Each row of the table is one of 20 crystals that contain titanium. The columns give volume per atom and Fermi velocity, calculated with r2SCAN and the unnamed program.

| crystal | structure | volume per atom (Å³) | mean Fermi velocity (×10⁵ m/s) |
|---|---|---|---|
| TiNi2Pt | Heusler | 12.8 | 2.80 |
| ZrTiCu | I4mm | 17.2 | 3.53 |
| TiRh | CsCl type | 14.8 | 3.62 |
| TiAl2Ni | P4/mmm | 13.8 | 4.17 |
| TiGa2 | I4/mmm | 16.0 | 4.87 |
| LiTiSe2 | P-3m1 | 18.4 | 3.15 |
| Ti2SiN | R3m | 12.2 | 5.82 |
| TiAl3 | Pmm2 | 16.0 | 4.74 |
| TiW | P2_1/m | 16.1 | 3.47 |
| TiCd | P4/nmm | 18.7 | 3.69 |
| TiW2 | Fmmm | 16.0 | 4.68 |
| TiGa3 | I4/mmm | 15.4 | 6.02 |
| TiGe2 | Immm | 16.0 | 6.31 |
| TiZnNi2 | Heusler | 12.3 | 3.79 |
| TiNi | P4/nmm | 13.5 | 2.25 |
| Ti2Ni | P-3m1 | 14.8 | 3.11 |
| TiVC | R3m | 12.0 | 2.85 |
| TiMoC2 | P-6m2 | 11.9 | 5.97 |
| TiC2 | P6/mmm | 7.9 | 5.78 |
| Ti2N | CdI2 type | 12.3 | 2.26 |

Does the Fermi velocity follow the volume per atom? For these crystals, no clear pattern emerges. Two crystals can match in the volume per atom and still differ in the Fermi velocity. For Ti2SiN and Ti2N the volumes per atom are 12.2 Å³ and 12.3 Å³. The Fermi velocities are 5.82 ×10⁵ m/s and 2.26 ×10⁵ m/s. Look at the column for the Fermi velocity. Its largest entry, 6.31 ×10⁵ m/s, is that of TiGe2. Its smallest entry, 2.25 ×10⁵ m/s, is that of TiNi. The mean Fermi velocity depends on the group. It is 3.22 ×10⁵ m/s for the 5 crystals that contain nickel. It is 4.45 ×10⁵ m/s for those that do not.